The table below lists the band gap and volume per atom of 17 crystals that contain nitrogen, calculated with r2SCAN+rVV10 in the unnamed code. Unlike the other columns, the mean atomic mass came directly from the composition.

| crystal | band gap (eV) | mean atomic mass (u) | volume per atom (Å³) |
|---|---|---|---|
| BN (zinc blende) | 4.95 | 12 | 5.9 |
| GaN (wurtzite) | 2.35 | 42 | 11.3 |
| AlN (zinc blende) | 3.89 | 20 | 10.4 |
| BN (wurtzite) | 5.68 | 12 | 5.9 |
| Al2GaN3 (Imm2) | 3.82 | 28 | 10.7 |
| ZrN (rock salt) | 0.00 | 53 | 12.0 |
| GaN (Cmcm) | 1.19 | 42 | 11.1 |
| AlN (P6_3/mmc) | 4.01 | 20 | 9.7 |
| BN (P6_3/mmc) | 4.74 | 12 | 8.8 |
| GaAl3N4 (P4/mmm) | 3.20 | 26 | 8.5 |
| AlN (rock salt) | 5.54 | 20 | 8.2 |
| TaN (rock salt) | 0.00 | 97 | 10.6 |
| AlN (Cmcm) | 3.35 | 20 | 10.3 |
| GaN (zinc blende) | 2.17 | 42 | 11.3 |
| TaN (P-62m) | 0.00 | 97 | 11.3 |
| Ta2N (P-3m1) | 0.00 | 125 | 13.3 |
| BN (R3m) | 4.63 | 12 | 8.8 |

A larger volume per atom mostly went together with a smaller band gap. GaN (wurtzite) and TaN (rock salt) went against this trend. GaN (wurtzite) had the larger volume per atom of the two (11.3 Å³ against 10.6 Å³), yet its band gap was larger: 2.35 eV against 0.00 eV. Replacing one element by the next one down its group raised the volume per atom each time (BN (zinc blende) 5.9 Å³, AlN (zinc blende) 10.4 Å³, GaN (zinc blende) 11.3 Å³). Al2GaN3 (10.7 Å³) and TaN (rock salt) (10.6 Å³) were nearly equal in volume per atom. The band gap, however, was 3.82 eV for Al2GaN3 and 0.00 eV for TaN (rock salt).